This table contains 6 crystals of space group I4/mmm that contain mercury. Their band gap and lattice parameter a were not taken from experiment but calculated with rev-vdW-DF2 in CP2K. The mean atomic mass listed in the table follows from the formula of each crystal rather than from the computed results.

| crystal | band gap (eV) | mean atomic mass (u) | a (Å) |
|---|---|---|---|
| Na2HgO2 | 1.65 | 56 | 3.41 |
| HgBr | 1.50 | 140 | 4.66 |
| HgF | 1.27 | 110 | 3.72 |
| HgI | 1.03 | 164 | 4.92 |
| CdHg2 | 0.00 | 171 | 3.18 |
| Hg5Te4Se | 0.00 | 159 | 4.30 |

Crystals with a larger band gap tend to have a lower mean atomic mass. Against this tendency, the mean atomic mass of HgBr (140 u) is higher than that of HgF (110 u), even though the band gap of HgBr (1.50 eV) is larger than that of HgF (1.27 eV).